Calculated formation energy and elastic constant C11 for crystals of two elements

Listed are 18 crystals of two elements. For each, formation energy and elastic constant C11 were calculated with PET-OMat-S, using UPET 0.3.1.

| crystal | formation energy (eV/atom) | C11 (GPa) |
|---|---|---|
| In3Bi (Fm-3m) | 0.0277 | 18 |
| AuPb (NiAs type) | -0.0914 | 63 |
| Cd2Pt (antifluorite) | -0.2308 | 95 |
| ThFe2 (I4/mmm) | 0.3300 | 97 |
| Zr7V (P-6m2) | 0.1069 | 115 |
| Ni2Ge3 (P-3m1) | -0.0828 | 127 |
| GaP (wurtzite) | -0.4158 | 145 |
| Ni3Au5 (P4mm) | 0.0473 | 166 |
| CoAg (P4/nmm) | 0.2198 | 170 |
| Si2C (Fd-3m) | 0.6779 | 194 |
| LuCo5 (P6/mmm) | -0.1297 | 196 |
| PtSi4 (P4/nbm) | -0.1420 | 197 |
| NiW2 (fluorite) | 0.7731 | 258 |
| PtAs2 (Pa-3) | -0.5152 | 276 |
| NiW2 (I4/mmm) | 0.2699 | 287 |
| CuRu2 (P4/mmm) | 1.0569 | 294 |
| Fe2Ni (I4/mmm) | -0.0165 | 318 |
| Nb2C (CdI2 type) | -0.5045 | 381 |

There is no evident relation between elastic constant C11 and formation energy among these crystals. Among the crystals listed, elastic constant C11 is highest for Nb2C and lowest for In3Bi, with 381 GPa and 18 GPa respectively. Si2C and PtSi4 have nearly the same elastic constant C11 (194 GPa and 197 GPa) but clearly different formation energy (0.6779 eV/atom and -0.1420 eV/atom).